### Band gap, lattice parameter a and density of crystals of space group I4/m

The band gap, lattice parameter a and density given here for 7 crystals of space group I4/m were calculated, with LDA as the method and Quantum ESPRESSO as the code. Keep in mind that the mean atomic mass comes from the formula alone, not from the calculations.

```
crystal	band gap (eV)	mean atomic mass (u)	a (Å)	density (g/cm³)
Sr2RuPbO6	0.00	58.0	5.6104	7.306
Ca2TiPtO6	0.98	41.9	5.3238	6.345
Sr2TiPtO6	1.07	51.4	5.4484	7.357
Ba2ZrPbO6	2.43	66.9	5.8993	7.578
Sr2ZrHfS2O4	2.56	57.3	5.7124	5.833
Sr2HfTiO6	2.84	49.8	5.5428	6.731
Ba2CaWO6	2.96	59.5	5.8223	7.000
```

The lattice parameter a ranges from 5.3238 Å for Ca2TiPtO6 to 5.8993 Å for Ba2ZrPbO6. The mean atomic mass and the lattice parameter a broadly follow each other in this table: where one is higher, the other is mostly larger. An example that does not fit is Sr2RuPbO6, whose mean atomic mass (58.0 u) is higher than that of Sr2ZrHfS2O4 (57.3 u), although its lattice parameter a (5.6104 Å) is smaller than that of Sr2ZrHfS2O4 (5.7124 Å). The mean lattice parameter a is 5.4383 Å among the 3 crystals that contain titanium and 5.7611 Å among all others.